Overview of minimum direct gaps in crystals of four elements

For 12 crystals of four elements, the minimum direct gaps were calculated with BLYP using SIESTA, and the results are given below. Before these calculations, all structures had been relaxed with PBEsol. Mean atomic masses are taken from the formulas, while all other values are calculated.

```
crystal            mean atomic mass (u)  minimum direct gap (eV)
Sc2GeTe3Se (Imm2)                 89.19                      0.3
AlGaIn2S6 (P-6m2)                 51.87                      0.3
CrAlWN3 (R32)                     50.81                      0.4
Ti2FeRuO6 (R3)                    34.86                      0.6
YSc3Al3N7 (R3m)                   28.77                      1.3
K2TaNbO6 (Pm)                     44.80                      2.1
Na2TaNbO6 (Pm)                    41.58                      2.3
NaTi2BiO6 (P4mm)                  42.37                      2.4
Rb2TaNbO6 (Pm)                    54.08                      2.5
La2AlBiO6 (I4/m)                  60.98                      2.6
La2YAg3O6 (C2/m)                  65.53                      3.3
CaZr2PbO6 (Amm2)                  52.57                      3.4
```

In the series Na2TaNbO6 2.3 eV, K2TaNbO6 2.1 eV, Rb2TaNbO6 2.5 eV, one element moves down its group, but the minimum direct gap neither rises nor falls throughout. The minimum direct gap does not follow the mean atomic mass in any clear way here. The mean minimum direct gap is 2.4 eV among the 8 crystals that contain oxygen and 0.6 eV among the others.